## Band gap and ionisation energy across sheets that contain zirconium

What follows is a table of 9 sheets that contain zirconium. The band gap and ionisation energy in it were calculated at the LDA level with GPAW 26.7.0. The crystal structures were relaxed beforehand with PBEsol, not with the method used for these values.

| crystal | band gap (eV) | ionisation energy (eV) |
|---|---|---|
| ZrSnS4 | 1.225 | 6.8 |
| ZrHfS4 | 0.984 | 6.5 |
| Zr2SeS3 | 0.635 | 6.2 |
| ZrSeS | 0.452 | 5.9 |
| ZrTiSeS2O3 | 0.410 | 5.2 |
| ZrHfSe4 | 0.307 | 5.7 |
| ZrHf4Se10 | 0.275 | 5.6 |
| Zr2Sn2SeS7 | 0.186 | 6.6 |
| ZrHfSn2S8 | 0.165 | 6.7 |

In this table I can't see any clear relation between band gap and ionisation energy.